Using Quantum ESPRESSO 7.5 at the PBE level, we obtain the band gap and formation energy for 7 crystals of space group P-42m that contain oxygen. The table below summarizes them. The column of mean atomic masses follows from the formulas and owes nothing to the calculations.

```
crystal    band gap (eV)  mean atomic mass (u)  formation energy (eV/atom)
Hf2TiVO8            0.15                    49                      -3.059
CaMgZn2O4           1.88                    32                      -2.022
Hf2TiSnO8           3.20                    54                      -2.864
ZrTiNb2O8           0.00                    38                      -2.776
MgZn2CuO4           0.00                    35                      -1.403
MgZn2CdO4           0.83                    41                      -1.582
MgZn2GeO4           1.12                    36                      -1.500
```

Knowing the formation energy of a crystal in this table tells little about its band gap. PBE usually underestimates band gaps compared with measurement.